Computed values of distance to the site's neighbours, density of states near the Fermi level and change in volume per atom for point defects in crystals that contain tantalum

The following table contains distance to the site's neighbours, density of states near the Fermi level and change in volume per atom for 8 point defects in crystals that contain tantalum. The values were calculated with VASP at the rev-vdW-DF2 level.

```
crystal,crystal structure,defect,mean distance to neighbours (Å),DOS within 0.4 eV of the Fermi level (states/eV per atom),change in volume (%)
TaW3Se8,P-6m2,"Fe-doped, cell of 36 atoms",2.459,0.345,-0.515
Ta2Se,P4/nmm,"P-doped, cell of 24 atoms",2.587,0.539,-1.888
HfTaSe4,P-3m1,"As-doped, cell of 24 atoms",2.649,0.384,-1.019
TaMo3Se8,P-6m2,"Te-doped, cell of 36 atoms",2.720,0.236,0.998
ZrTaTe4,P-3m1,"Nb-doped, cell of 24 atoms",2.827,0.505,-0.281
TaMoTeSe3,P3m1,8.33% Sb,2.840,0.451,0.192
TaWTe4,P-6m2,11.1% Sc,2.850,0.514,0.620
TaMoSeS3,P3m1,"Sb-doped, cell of 24 atoms",2.939,0.344,1.896
```

Where the change in volume per atom is larger, the distance to the site's neighbours is, as a rule, larger too. Against this trend, the distance to the site's neighbours of Te-doped TaMo3Se8 (2.720 Å) is smaller than that of TaMoTeSe3 with 8.33% Sb (2.840 Å), even though the change in volume per atom of Te-doped TaMo3Se8 (0.998 %) is larger than that of TaMoTeSe3 with 8.33% Sb (0.192 %). Averaged over the 3 crystals that contain tellurium, the distance to the site's neighbours is 2.839 Å. For the other crystals the average is 2.671 Å. The distance to the site's neighbours ranges from 2.459 Å for Fe-doped TaW3Se8 to 2.939 Å for Sb-doped TaMoSeS3.